Exercise: comparing mean nearest-neighbour distance and surface energy across films that contain selenium

We start from a table of 6 films that contain selenium. For each one it gives the mean nearest-neighbour distance and surface energy, as calculated with PBE+D4 in CP2K 2026.2.

| crystal | crystal structure | film | mean nearest-neighbour distance (Å) | surface energy (J/m²) |
|---|---|---|---|---|
| CuSe(110) | zinc blende | 9.6 Å | 2.35 | 0.7 |
| Bi2SeO2(101) | I4/mmm | 11.2 Å | 2.38 | 0.7 |
| Li4SeS(11-20) | R-3m | 6.2 Å | 2.43 | 0.6 |
| Cd2HgSeS2(11-20) | P3m1 | 6.3 Å | 2.54 | 0.5 |
| CdSe(10-10) | wurtzite | 7.5 Å | 2.61 | 0.4 |
| TeSe(001) | P4/mmm | 9.4 Å | 2.81 | 0.4 |

Crystals with a higher surface energy mostly have a smaller mean nearest-neighbour distance.